Using VASP and PBEsol, the density and volume per atom were calculated for 14 crystals that contain nitrogen. The results are tabulated below. The mean atomic mass requires no calculation beyond the chemical formula of each crystal.

```
crystal	density (g/cm³)	mean atomic mass (u)	volume per atom (Å³)
SiH8N2F6 (Fm-3m)	2.22	10.48	7.8
Si3N4 (P31c)	3.16	20.04	10.5
BN (CsCl type)	3.43	12.41	6.0
Si3N4 (I-43d)	3.46	20.04	9.6
Ti2GeN4 (C2/m)	5.00	32.06	10.6
Ga2PN (Cm)	5.02	46.11	15.2
CrN2 (Pnnm)	5.30	26.67	8.3
ScGa7N8 (Cm)	5.71	40.32	11.7
ZnSn2N2 (P-4m2)	6.35	66.16	17.3
GaN (WC type)	6.99	41.87	9.9
Nb2N (P-3m1)	8.24	66.61	13.4
Nb2BiN (R-3m)	10.29	102.20	16.5
HfN (Cmcm)	12.47	96.25	12.8
TaPt2N3 (Cmmm)	14.14	102.19	12.0
```

A higher mean atomic mass usually goes with a larger volume per atom in this table. TaPt2N3 and Ga2PN run counter to this tendency. TaPt2N3 has the higher mean atomic mass of the two, 102.19 u against 46.11 u, but a smaller volume per atom, 12.0 Å³ against 15.2 Å³.

Likewise, GaN has a higher mean atomic mass than Ti2GeN4 (41.87 u and 32.06 u, respectively), but a smaller volume per atom (9.9 Å³ and 10.6 Å³). Splitting the table by whether the crystals contain silicon gives mean volumes per atom of 9.3 Å³ for those 3 and 12.2 Å³ for the rest.